### Volume per atom, density and maximum zone-centre phonon frequency without LO shift of crystals that contain arsenic

For 13 crystals that contain arsenic we calculated the volume per atom, density and maximum zone-centre phonon frequency without LO shift with PET-MAD-S 1.6+D3(BJ), using UPET 0.3.1. The results are collected in the table below. Unlike the other columns, the mean atomic mass needs no calculation, since the formula alone determines it.

| crystal | volume per atom (Å³) | density (g/cm³) | mean atomic mass (u) | max. phonon at Γ, no LO shift (cm⁻¹) |
|---|---|---|---|---|
| Ga2InSbAs2 (P3m1) | 26.21 | 5.6 | 87.64 | 255 |
| AlInSbAs (R3m) | 28.44 | 4.9 | 84.62 | 354 |
| AlIn2As3 (P3m1) | 26.11 | 5.1 | 80.23 | 365 |
| As2Se3 (C2/m) | 24.29 | 5.3 | 77.35 | 254 |
| CaZnAsI (P3m1) | 31.25 | 4.1 | 76.82 | 280 |
| Y5AlAs6 (P-6m2) | 28.76 | 4.4 | 76.75 | 257 |
| Al2SbAs (P3m1) | 25.79 | 4.0 | 62.66 | 357 |
| Al3Ga2As5 (R3m) | 22.52 | 4.4 | 59.50 | 392 |
| Si3As4 (P31c) | 22.84 | 4.0 | 54.85 | 435 |
| AlB7As8 (Imm2) | 19.39 | 3.8 | 43.88 | 1006 |
| LiWAsO6 (Imma) | 13.14 | 5.1 | 40.19 | 959 |
| AsP5 (Cm) | 20.33 | 3.1 | 38.30 | 435 |
| Al5AsP4 (R3m) | 20.69 | 2.7 | 33.37 | 486 |

In most rows, a higher maximum zone-centre phonon frequency without LO shift is paired with a lower mean atomic mass. Treat this as a tendency, not a rule. When AlIn2As3 and Y5AlAs6 are compared, the tendency is reversed: AlIn2As3 has the higher maximum zone-centre phonon frequency without LO shift, 365 cm⁻¹ against 257 cm⁻¹, yet its mean atomic mass is higher, 80.23 u against 76.75 u. AlInSbAs and As2Se3 form a further exception. AlInSbAs has 354 cm⁻¹ for its maximum zone-centre phonon frequency without LO shift and As2Se3 has 254 cm⁻¹, so the maximum zone-centre phonon frequency without LO shift of AlInSbAs is higher. Even so, AlInSbAs has a mean atomic mass of 84.62 u, which is higher than the 77.35 u of As2Se3. The maximum zone-centre phonon frequency without LO shift spans a range from 254 cm⁻¹ for As2Se3 up to 1006 cm⁻¹ for AlB7As8. Compare AlInSbAs (maximum zone-centre phonon frequency without LO shift 354 cm⁻¹) with Al2SbAs (maximum zone-centre phonon frequency without LO shift 357 cm⁻¹). The maximum zone-centre phonon frequency without LO shift is nearly the same, yet the mean atomic mass is 84.62 u in one case and 62.66 u in the other. Keep in mind that these calculations say nothing about whether every crystal listed can actually be made. Some are known only on paper.